Lattice parameter a and formation energy computed for a set of crystals of space group P-6m2 that contain sulfur

The table below lists the lattice parameter a and formation energy of 11 crystals of space group P-6m2 that contain sulfur, all calculated with PBE+D3(BJ) in GPAW 26.7.0.

```
crystal,a (Å),formation energy (eV/atom)
Mo2SeS3,3.18,-0.927
NbMo3S8,3.19,-1.049
NbW3S8,3.19,-1.010
NbPS4,3.23,-0.482
NbW3Se4S4,3.25,-0.804
VMoTe2S2,3.31,-0.598
ZrReS4,3.37,-0.919
NbTeS,3.39,-0.785
ReSn3S8,3.49,-0.266
Al2SeS,3.64,-0.778
In4Se3S,3.99,-0.513
```

On the whole, the formation energy goes up as the lattice parameter a goes up. Expect some exceptions. An exception to watch for is NbTeS. Its lattice parameter a of 3.39 Å is above the 3.23 Å of NbPS4, and still its formation energy (-0.785 eV/atom) is lower than that of NbPS4 (-0.482 eV/atom). In4Se3S and ReSn3S8 are another exception: In4Se3S has the larger lattice parameter a (3.99 Å against 3.49 Å), yet its formation energy is lower (-0.513 eV/atom against -0.266 eV/atom).